Crystals that contain germanium: volume per atom and density

We report the volume per atom and density of 13 crystals that contain germanium. The values were obtained from PBEsol calculations in GPAW 26.7.0.

| crystal | structure | volume per atom (Å³) | density (g/cm³) |
|---|---|---|---|
| Ta3Si2Ge4 | C222 | 15.350 | 10.7 |
| RuGe | CsCl type | 13.532 | 10.7 |
| HfNiSiGe | Pm | 15.267 | 9.2 |
| Hf2Nb2Si3Ge | Pm | 16.196 | 9.0 |
| Mn2AlCo4Ge | P4/mmm | 11.292 | 8.2 |
| ZrNb3Si2Ge2 | Pmm2 | 16.495 | 7.2 |
| Zr4AlGe | P-6m2 | 19.344 | 6.6 |
| ScTaGe2O6 | P4/mmm | 12.647 | 6.1 |
| ZnCu2GeTe4 | Aem2 | 26.566 | 6.1 |
| ZrNbGe2O8 | P-4m2 | 10.456 | 6.1 |
| Li2CdGe2Sn | R3m | 20.781 | 5.2 |
| Cs2GeI5Br | I4mm | 39.541 | 4.9 |
| Ti3GeO8 | Immm | 10.178 | 4.7 |

The mean density is 9.0 g/cm³ among the 4 crystals that contain silicon and 6.5 g/cm³ among the others. In this table, the volume per atom and the density show no clear relation. The density of a crystal is its mean atomic mass divided by its volume per atom. When the mass is given in u and the volume in Å³, a factor of 1.6605 converts the result to g/cm³.